Table of net spin moment per atom and degree of spin polarisation near the Fermi level for crystals that contain nickel

Using VASP with PBE, I obtained the net spin moment per atom and degree of spin polarisation near the Fermi level of 13 crystals that contain nickel, listed in the table below.

| crystal | structure | net moment per atom (μB) | degree of spin polarisation (%) |
|---|---|---|---|
| ZnCdNiO3 | Imm2 | 0.339 | 90.46 |
| Ni3Pd2 | R-3m | 0.534 | 76.87 |
| CoNi6Pd | P4/mmm | 0.756 | 74.52 |
| InCo2Ni | I4/mmm | 0.807 | 74.13 |
| CoNi2Pd | P-6m2 | 0.839 | 71.68 |
| FeNi | Cccm | 1.617 | 65.18 |
| Fe2CoNi | I-4m2 | 1.865 | 59.54 |
| Fe4Ni | I4/m | 2.216 | 56.10 |
| MnFe4CoNi2 | P4/mmm | 1.992 | 47.32 |
| CoNi2Ru | Cmmm | 0.813 | 36.70 |
| TiAl2Ni | Heusler | 0.242 | 12.24 |
| FeNi2Rh | Pmm2 | 1.194 | 9.96 |
| La2AlNiO6 | P4/mmm | 0.022 | 1.07 |

The degree of spin polarisation near the Fermi level and the net spin moment per atom do not appear to be related in any clear way here. Of the crystals in the table, 3 contain palladium. Their mean degree of spin polarisation near the Fermi level is 74.36 %, while that of the others is 45.27 %.